Crystals that contain zinc: minimum direct gap and mean nearest-neighbour distance

Below are the minimum direct gap and mean nearest-neighbour distance of 13 crystals that contain zinc. The calculations used optB88-vdW as implemented in SIESTA. The mean atomic mass is not a calculated result. It follows directly from the formula.

```
crystal     structure  minimum direct gap (eV)  mean nearest-neighbour distance (Å)  mean atomic mass (u)
Zn4CdSe2S3        R3m                     1.31                                 2.39                 62.81
Zn2SeS          P-4m2                     1.51                                 2.41                 60.45
MgZnO2          P-6m2                     2.07                                 2.03                 30.42
ZnPb2F6        I4/mmm                     4.39                                 2.24                 65.97
Mg2ZnO3         P-3m1                     3.13                                 2.13                 27.00
MgZnO2       I4_1/amd                     2.99                                 2.12                 30.42
Zn2SnO4          Cmmm                     0.42                                 1.99                 44.78
ZnS          wurtzite                     2.15                                 2.37                 48.72
ZnPb3O4          I4mm                     1.87                                 2.17                 93.87
Zn4TeSe3          R3m                     0.44                                 2.49                 78.25
Mg3ZnO4          Cmmm                     3.37                                 2.12                 25.29
Zn6Te2Se3S       P3m1                     0.38                                 2.47                 76.37
ZnCdSe2           R3m                     0.59                                 2.55                 83.93
```

The mean nearest-neighbour distance ranges from 1.99 Å for Zn2SnO4 to 2.55 Å for ZnCdSe2. There is a tendency for the mean nearest-neighbour distance to be larger when the mean atomic mass is higher. ZnPb3O4 and Zn2SeS go against this tendency. ZnPb3O4 has the higher mean atomic mass (93.87 u against 60.45 u), yet its mean nearest-neighbour distance is smaller: 2.17 Å against 2.41 Å.